Below you find the formation energy and volume per atom for 10 crystals that contain cobalt. The numbers are calculated values. We used LDA in GPAW. Mean atomic mass comes straight from the chemical formula, not from the calculations. One known trend: LDA gives slightly smaller volumes than measured. The densities it gives are then slightly too high.

| crystal | formation energy (eV/atom) | mean atomic mass (u) | volume per atom (Å³) |
|---|---|---|---|
| Ti3Co3Si2Ge (P-62m) | -0.814 | 49.9 | 12.5 |
| CoPd (NiAs type) | 0.131 | 82.7 | 12.4 |
| Co2SiGe (P2_1) | -0.525 | 54.6 | 11.0 |
| CoNiIrW (Pmmm) | -0.150 | 123.4 | 12.2 |
| TiCo4Mo (F-43m) | -0.197 | 63.3 | 11.4 |
| CoTe (NiAs type) | -0.181 | 93.3 | 16.2 |
| Co4CuAg3 (P-6m2) | 0.421 | 77.9 | 12.6 |
| Al3CoNi2 (P-3m1) | -0.670 | 42.9 | 11.3 |
| ZrCo6Si2Ge4 (P-6m2) | -0.545 | 60.9 | 12.1 |
| CoPdSiGe (Pmn2_1) | -0.488 | 66.5 | 13.3 |

The formation energy spans a range from -0.814 eV/atom for Ti3Co3Si2Ge to 0.421 eV/atom for Co4CuAg3. Crystals with a higher formation energy tend to have a higher mean atomic mass as well. Compare Co4CuAg3 with CoNiIrW. The formation energy is 0.421 eV/atom for Co4CuAg3 and -0.150 eV/atom for CoNiIrW. By the tendency, you would expect the opposite of what we find: the mean atomic mass of Co4CuAg3 is lower, 77.9 u against 123.4 u. The mean formation energy is -0.593 eV/atom for the 4 crystals that contain germanium. It is -0.108 eV/atom for all the others.